### Computed density and formation energy for a set of crystals that contain palladium

Each row gives the density and formation energy of one of 13 crystals that contain palladium, as calculated with PBE in Quantum ESPRESSO.

\begin{tabular}{lrr}
\hline
crystal & density (g/cm³) & formation energy (eV/atom) \\
\hline
Mg4PdO6 (R-3c) & 4.0 & -1.8352 \\
La4CoPdO8 (C2/m) & 6.7 & -2.4720 \\
NiPdSi2 (P2\_1/m) & 6.7 & -0.4878 \\
CaPd2As2 (I4/mmm) & 6.8 & -0.7173 \\
ZrFePdSi2 (I-4m2) & 6.9 & -0.6665 \\
LiPd2BiO4 (P4/nmm) & 7.6 & -1.0193 \\
In8AuPd (C222) & 8.1 & -0.1651 \\
NbPd2MoSi2 (Pmn2\_1) & 8.5 & -0.5321 \\
Cu6PdRhN2 (P4/mmm) & 8.9 & 0.2238 \\
PdSb (NiAs type) & 8.9 & -0.4136 \\
PdPtSi2 (Cc) & 9.8 & -0.6051 \\
In3Pd8Sb (P-6m2) & 10.6 & -0.4494 \\
PdPt (P-3m1) & 16.1 & 0.0322 \\
\hline
\end{tabular}

Where the formation energy is higher, the density is mostly higher too. In8AuPd and PdPtSi2 do not fit. The formation energy is higher for In8AuPd (-0.1651 eV/atom against -0.6051 eV/atom), while the density of In8AuPd is lower (8.1 g/cm³ against 9.8 g/cm³). NiPdSi2 has a higher formation energy than LiPd2BiO4 (-0.4878 eV/atom against -1.0193 eV/atom), yet a lower density (6.7 g/cm³ against 7.6 g/cm³). This pair is a further exception. Density ranges from 4.0 g/cm³ for Mg4PdO6 to 16.1 g/cm³ for PdPt.